**Properties of sheets that contain tellurium: layer spacing, energy above the bulk, electron affinity and mean nearest-neighbour distance**

Listed here are layer spacing, energy above the bulk, electron affinity and mean nearest-neighbour distance for 10 sheets that contain tellurium. The values were obtained from calculations with PBE+D3(BJ) in GPAW 26.7.0.

```
crystal         form  layer spacing (Å)  energy above the bulk (J/m²)  electron affinity (eV)  mean nearest-neighbour distance (Å)
W2TeSe3     2 layers               6.43                           0.6                    3.42                               2.5650
As2Te3      2 layers               7.04                           0.6                    4.18                               2.7383
Bi4AsTe4Cl  2 layers               9.86                           0.5                    4.70                               3.0215
Bi2Te3      3 layers              10.14                           0.5                    4.43                               3.0952
Bi4Te5Se    2 layers              10.08                           0.4                    4.52                               3.0323
Bi2TeSe2    2 layers               9.69                           0.4                    4.77                               2.9423
ZrTe5       2 layers               7.16                           0.4                    4.36                               2.8925
Ga3Te2Se    2 layers               7.29                           0.3                    3.73                               2.5250
Ga3TeSe2    2 layers               8.12                           0.3                    3.96                               2.4957
GaTeCl      2 layers               7.20                           0.3                    4.30                               2.3666
```

In general, the mean nearest-neighbour distance is larger where the electron affinity is larger. One exception is given by Bi2TeSe2 and Bi2Te3, with values of electron affinity of 4.77 eV and 4.43 eV and values of mean nearest-neighbour distance of 2.9423 Å and 3.0952 Å. Here the crystal with the larger electron affinity, Bi2TeSe2, has the smaller mean nearest-neighbour distance. A second departure is seen between GaTeCl and W2TeSe3. The electron affinity is larger for GaTeCl (4.30 eV) than for W2TeSe3 (3.42 eV), whereas the mean nearest-neighbour distance is smaller for GaTeCl (2.3666 Å) than for W2TeSe3 (2.5650 Å).